We list 11 crystals that contain niobium in the table below. Each row shows the elastic constant C11, elastic constant C44 and formation energy of one crystal. These values were computed with MACE-MPA-0 in MACE 0.3.16.

| crystal | structure | C11 (GPa) | C44 (GPa) | formation energy (eV/atom) |
|---|---|---|---|---|
| TiNbAl2 | Heusler | 10.8 | 47 | -0.15 |
| Nb2Cd3Bi4 | P-43m | 56.5 | 9 | 0.37 |
| NbGe2Sn | P-4m2 | 65.6 | 5 | 0.47 |
| Na2Li2TaNb3O12 | R3 | 168.4 | 38 | -2.66 |
| NbAlCoCu | P4mm | 218.1 | 97 | -0.26 |
| Sr3NbAlO7 | I4mm | 248.9 | 65 | -3.02 |
| CaNb2PbO6 | P4/mmm | 306.6 | 28 | -2.46 |
| Nb2BAs | P6_3/mmc | 315.3 | 142 | -0.68 |
| BaCaNb2O6 | Fm-3m | 325.9 | 47 | -2.85 |
| Zr3NbO8 | I4/mmm | 519.3 | 46 | -3.20 |
| HfNb3N4 | P-6m2 | 580.0 | 180 | -1.28 |

NbGe2Sn has the highest formation energy in the table, at 0.47 eV/atom. Zr3NbO8 has the lowest, at -3.20 eV/atom. The table shows a tendency. The formation energy mostly falls as the elastic constant C11 grows.

HfNb3N4 and Sr3NbAlO7 go against this tendency. The elastic constant C11 of HfNb3N4 is higher, at 580.0 GPa against 248.9 GPa. Yet its formation energy is higher, at -1.28 eV/atom against -3.02 eV/atom. Consider the 5 crystals that contain oxygen. Their formation energy has a mean of -2.84 eV/atom. The other crystals have a mean formation energy of -0.26 eV/atom.